**Band gaps of crystals of space group P3m1 that contain sulfur**

For 13 crystals of space group P3m1 that contain sulfur, band gaps were calculated with PBEsol using ABINIT. The results are given below. Atomic positions and cell parameters were taken from a preceding PBE relaxation. Unlike the other quantities, the mean atomic mass requires no calculation of the crystal. It is fixed by the formula.

| crystal | mean atomic mass (u) | band gap (eV) |
|---|---|---|
| Mg2SeS | 39.9 | 2.62 |
| LaYS3 | 64.8 | 2.04 |
| LaLuS3 | 82.0 | 1.95 |
| LaBiS3 | 88.8 | 1.55 |
| Zn3CdS4 | 54.6 | 1.38 |
| LaInS3 | 70.0 | 1.30 |
| Cd2SeS | 84.0 | 0.54 |
| ZnCd2SeS2 | 72.2 | 0.48 |
| MgZn2Hg3S6 | 79.1 | 0.25 |
| Zn2Hg3PbS6 | 94.3 | 0.17 |
| CdHg2S3 | 101.6 | 0.00 |
| Cd2HgSeS2 | 94.8 | 0.00 |
| Hg6TeSe2S3 | 132.1 | 0.00 |

On the whole, mean atomic mass decreases as band gap increases. Entries with a larger band gap mostly show a lower mean atomic mass. Compare LaBiS3 (band gap 1.55 eV, mean atomic mass 88.8 u) with ZnCd2SeS2 (band gap 0.48 eV, mean atomic mass 72.2 u). Here the crystal with the larger band gap has the higher mean atomic mass. Another exception occurs for LaLuS3 relative to LaInS3. Band gap: 1.95 eV for LaLuS3, 1.30 eV for LaInS3, so the band gap of LaLuS3 is larger. Mean atomic mass: 82.0 u for LaLuS3, 70.0 u for LaInS3, so the mean atomic mass of LaLuS3 is higher. For the subset of 5 crystals that contain mercury, the average band gap is 0.08 eV. The complementary subset averages 1.48 eV.